## Calculated values of maximum gap near the Fermi level and substitution energy for point defects in crystals that contain oxygen

The table collects the calculated maximum gap near the Fermi level and substitution energy of 10 point defects in crystals that contain oxygen, obtained with optPBE-vdW as implemented in VASP 6.6.1.

```
crystal,crystal structure,defect,max. gap near the Fermi level (eV),substitution energy (eV)
ScVO4,I4_1/a,"Bi-doped, cell of 24 atoms",1.55,6.4
GeO2,Pbcn,"Se-doped, cell of 24 atoms",0.33,6.4
WO3,P4/ncc,"Te-doped, cell of 32 atoms",1.02,6.3
Li3PO4,Pmn2_1,"N-doped, cell of 32 atoms",4.34,5.5
MgO,rock salt,"Ge-doped, cell of 54 atoms",2.85,5.3
La2O3,P-3m1,"V-doped, cell of 45 atoms",2.56,4.1
AlAgO2,Pna2_1,"S-doped, cell of 32 atoms",0.59,2.7
CaWO4,I4_1/a,"Nb-doped, cell of 24 atoms",3.73,0.7
ZnO,wurtzite,"Be-doped, cell of 36 atoms",0.97,-2.2
SnO2,P4_2/mnm,"Y-doped, cell of 24 atoms",1.06,-3.0
```

A clear correlation between substitution energy and maximum gap near the Fermi level is not found in the present data.